### Formation energy, density of states near the Fermi level and mean nearest-neighbour distance for a set of crystals that contain germanium

Calculations with PBEsol in VASP give the formation energy, density of states near the Fermi level and mean nearest-neighbour distance for each of the 10 crystals that contain germanium in the table.

| crystal | structure | formation energy (eV/atom) | DOS within 0.2 eV of the Fermi level (states/eV per atom) | mean nearest-neighbour distance (Å) |
|---|---|---|---|---|
| GeSn4C5 | R3m | 0.8924 | 0.165 | 1.9714 |
| Ti2GeO | Cmmm | −1.3438 | 0.360 | 2.1518 |
| GeSn2C | Pmm2 | 0.5976 | 0.310 | 2.2334 |
| Co4SiGe3 | Pm | −0.3588 | 0.775 | 2.2999 |
| Ni2Ir2Si3Ge | Pm | −0.5981 | 0.277 | 2.3444 |
| PtGe | wurtzite | −0.2125 | 0.399 | 2.4561 |
| Co2NiIrGe4 | P4/mmm | −0.0893 | 0.713 | 2.5152 |
| Ni3PtGe4 | Cmmm | −0.1204 | 0.495 | 2.5708 |
| In2Au3Pd2Ge3 | P2/m | −0.1404 | 0.390 | 2.6573 |
| EuZnGe | Immm | −0.5895 | 1.719 | 2.6984 |

No crystal in the table has a mean nearest-neighbour distance above that of EuZnGe, which is 2.6984 Å, and none has one below that of GeSn4C5, which is 1.9714 Å. On the whole, the mean nearest-neighbour distance and the density of states near the Fermi level rise together: where the mean nearest-neighbour distance is larger, the density of states near the Fermi level is mostly higher too. Compare In2Au3Pd2Ge3 with Co4SiGe3: the mean nearest-neighbour distance is larger for In2Au3Pd2Ge3 (2.6573 Å) than for Co4SiGe3 (2.2999 Å), while the density of states near the Fermi level of In2Au3Pd2Ge3 (0.390 states/eV per atom) is lower than that of Co4SiGe3 (0.775 states/eV per atom). This is an exception to the tendency.